# Calculated formation energy and volume per atom of crystals of space group P3m1 that contain boron

The table lists 9 crystals of space group P3m1 that contain boron with their formation energy and volume per atom. All values were calculated with PBE in GPAW 26.7.0.

```
crystal,formation energy (eV/atom),volume per atom (Å³)
CrW3B8,-0.3577,8.9
FeW3B8,-0.3100,8.9
GaB2SbAs2,0.1622,18.7
TiNbB,-0.2522,14.5
Al3InB2N6,-0.6159,10.0
AlB3P2N2,-0.4152,10.3
GaB2Sb3,0.3396,21.8
GaBBi2,0.5377,26.8
AlIn2BN4,-0.0997,12.1
```

A mean volume per atom of 22.4 Å³ holds for the 3 crystals that contain gallium. The remaining crystals give a mean of 10.8 Å³. Crystals with a higher formation energy mostly have a larger volume per atom as well. This is a tendency, and exceptions occur. Against the trend, the volume per atom of FeW3B8 is smaller than that of AlB3P2N2, at 8.9 Å³ against 10.3 Å³. This holds although the formation energy of FeW3B8 is higher, at -0.3100 eV/atom against -0.4152 eV/atom. PBE usually gives volumes slightly larger than measured. Densities are therefore slightly too low.